Crystals of space group P3m1: elastic constant C12, maximum zone-centre phonon frequency without LO shift and elastic constant C44

This table holds calculated elastic constant C12, maximum zone-centre phonon frequency without LO shift and elastic constant C44 for 14 crystals of space group P3m1. The calculations used PET-OMAD-S and were run in UPET.

| crystal | C12 (GPa) | max. phonon at Γ, no LO shift (cm⁻¹) | C44 (GPa) |
|---|---|---|---|
| AlGa5Bi6 | 30.35 | 272.16 | 15 |
| ZnCd4HgTe4Se2 | 33.81 | 189.25 | 12 |
| Y3Sc2InSb6 | 37.49 | 224.00 | 38 |
| Al3SbAs2 | 38.31 | 354.10 | 30 |
| Al2In2Sb3P | 38.61 | 403.17 | 22 |
| SrAlSiH | 41.11 | 1178.80 | 44 |
| AlGa3SbAs3 | 41.25 | 334.61 | 28 |
| Ga2In4As3P3 | 41.56 | 349.85 | 26 |
| Al3In3As5P | 42.48 | 418.27 | 25 |
| Si4GeC | 52.45 | 644.14 | 52 |
| Si2Ge2PbC | 53.47 | 802.17 | 0 |
| CdGeN2 | 83.16 | 839.13 | 42 |
| Ti2WCN2 | 150.99 | 682.62 | 178 |
| LuYGaN3 | 151.56 | 572.67 | 66 |

In most cases, the crystal with the higher elastic constant C12 also has the higher maximum zone-centre phonon frequency without LO shift. The tendency does not hold for LuYGaN3 and SrAlSiH. Here LuYGaN3 has the higher elastic constant C12, 151.56 GPa against 41.11 GPa, but a lower maximum zone-centre phonon frequency without LO shift, 572.67 cm⁻¹ against 1178.80 cm⁻¹. The 3 crystals that contain silicon have a mean maximum zone-centre phonon frequency without LO shift of 875.04 cm⁻¹. The others have a mean of 421.80 cm⁻¹. The highest maximum zone-centre phonon frequency without LO shift is found for SrAlSiH, with 1178.80 cm⁻¹. The lowest is found for ZnCd4HgTe4Se2, with 189.25 cm⁻¹. Compare SrAlSiH (elastic constant C12 41.11 GPa, maximum zone-centre phonon frequency without LO shift 1178.80 cm⁻¹) with AlGa3SbAs3 (elastic constant C12 41.25 GPa, maximum zone-centre phonon frequency without LO shift 334.61 cm⁻¹). The elastic constants C12 are close, the maximum zone-centre phonon frequencies without LO shift clearly differ.